### Computed defect formation energy, maximum shift of a host atom and outward shift of the neighbours across point defects in crystals that contain oxygen

Here are 13 point defects in crystals that contain oxygen with their defect formation energy, maximum shift of a host atom and outward shift of the neighbours. Every value was computed with SevenNet-0, and the runs were done in SevenNet.

```
crystal   crystal structure                                                                                        defect  defect formation energy (eV)  max. shift of a host atom (Å)  mean outward shift of neighbours (Å)
PbTiO3                 P4mm                                                     O vacancy (1-fold site), cell of 29 atoms                          4.85                           0.79                                   0.8
MgZnO2                   Cm  O vacancy (next to 3 Mg and 1 Zn), −2% biaxial strain in the (10-10) plane, cell of 31 atoms                          6.00                           0.41                                  -0.1
GeO2                 P3_221                                                                   O vacancy, cell of 26 atoms                          3.60                           0.34                                  -0.3
TiAl3O6                  R3                                                    Al vacancy (site 3 of 3), cell of 39 atoms                          0.30                           0.25                                   0.2
SiO2                 P6_322                                                                  Si vacancy, cell of 35 atoms                          7.75                           0.24                                   0.0
CeO2               fluorite                                                                   O vacancy, cell of 23 atoms                         -2.19                           0.20                                   0.1
BaZrO3               I4/mcm                                                                  Ba vacancy, cell of 29 atoms                          8.13                           0.18                                   0.1
InGaZnO4               Imma                                                           In-on-Ga antisite, cell of 28 atoms                          0.88                           0.16                                   0.1
TiO                    C2/m                                                     O vacancy (site 3 of 3), cell of 29 atoms                          5.55                           0.12                                   0.1
Al2CO                 P-6m2                                            Al vacancy (next to 3 C and 2 O), cell of 31 atoms                          4.68                           0.09                                   0.1
SrTiO3     cubic perovskite                                                           Ti-on-Sr antisite, cell of 40 atoms                          4.55                           0.05                                   0.0
NaAlO2                 R-3m                         O vacancy, +1.2% biaxial strain in the (0001) plane, cell of 27 atoms                          7.80                           0.04                                   0.0
TaNbO5               Pmc2_1                                                           Nb-on-Ta antisite, cell of 28 atoms                          1.03                           0.03                                   0.0
```

In this table, the maximum shift of a host atom and the outward shift of the neighbours show no clear relation to each other. The largest maximum shift of a host atom belongs to the O vacancy in PbTiO3 and the smallest maximum shift of a host atom to the Nb-on-Ta antisite in TaNbO5, with 0.79 Å and 0.03 Å respectively.

The defects are neutral, and their energies refer to atoms exchanged with the pure elements.